## Point defects in crystals that contain arsenic: distance to the site's neighbours and change in volume per atom

This page collects the calculated distance to the site's neighbours and change in volume per atom of 13 point defects in crystals that contain arsenic, obtained with MACE-MPA-0 in MACE.

\begin{tabular}{lrrrr}
\hline
crystal & crystal structure & defect & mean distance to neighbours (Å) & change in volume (\%) \\
\hline
AlGa2AsP2 & Imm2 & N-doped, cell of 30 atoms & 2.05 & -3.676 \\
Al5As3P2 & R3m & Se-doped, cell of 30 atoms & 2.56 & -0.623 \\
Ca2Mg4AsN3 & Cm & Na-doped, cell of 30 atoms & 2.69 & -0.571 \\
Fe2As & P4/nmm & Mn-doped, cell of 24 atoms & 2.55 & 0.041 \\
Al7As5P2 & R3m & 4.76\% Ge & 2.47 & 0.093 \\
Ga2AsP & R3m & Ge-doped, cell of 32 atoms & 2.42 & 0.215 \\
Al5AsP4 & R3m & 6.67\% Ge & 2.43 & 0.279 \\
ZrCuSiAs & P4/nmm & 12.5\% Ga & 2.73 & 0.366 \\
GaInAsN & P3m1 & Sn-doped, cell of 32 atoms & 2.73 & 0.488 \\
AlGa2AsN2 & P3m1 & O-doped, cell of 24 atoms & 2.15 & 1.867 \\
Al4Ga4As3P5 & Cm & Sn-doped, cell of 32 atoms & 2.59 & 2.135 \\
BaNi2As2O8 & R-3 & In-doped, cell of 52 atoms & 2.16 & 2.280 \\
Ga2InAs3 & Cm & Pb-doped, +0.8\% biaxial strain in the (10-10) plane, cell of 24 atoms & 2.73 & 2.421 \\
\hline
\end{tabular}

Across these crystals, distance to the site's neighbours and change in volume per atom do not follow each other in any clear way.